For 9 crystals that contain manganese, effective hole mass, maximum atomic spin moment and mean nearest-neighbour distance were calculated with PBEsol in Quantum ESPRESSO 7.5 and are given in the table.

```
crystal	structure	hole mass (mₑ)	max. spin moment of an atom (μB)	mean nearest-neighbour distance (Å)
Li2MnF6	P4_2/mnm	6.309	2.4	1.8564
MnO2	Pnma	2.868	2.5	1.8806
Mn4ZnCdO8	F222	2.216	3.0	1.9233
TiMn2MoO7	Cm	1.116	3.8	1.8487
Mn2SeSO8	Amm2	1.146	4.0	1.6544
MnSO4	Cmcm	1.240	4.1	1.5849
MnCdTe2	Cm	0.372	4.1	2.7083
Cs4MnAs2Cl12	R-3m	1.352	4.2	2.6461
MnCdTeSe	R3m	0.120	4.2	2.6224
```

- In most pairs of crystals, the one with the larger effective hole mass had the smaller maximum atomic spin moment.
- Against this tendency, Cs4MnAs2Cl12 had a larger effective hole mass than TiMn2MoO7 (1.352 mₑ and 1.116 mₑ) but a larger maximum atomic spin moment (4.2 μB and 3.8 μB).
- Of the crystals listed, Li2MnF6 had the largest effective hole mass, 6.309 mₑ, and MnCdTeSe the smallest effective hole mass, 0.120 mₑ.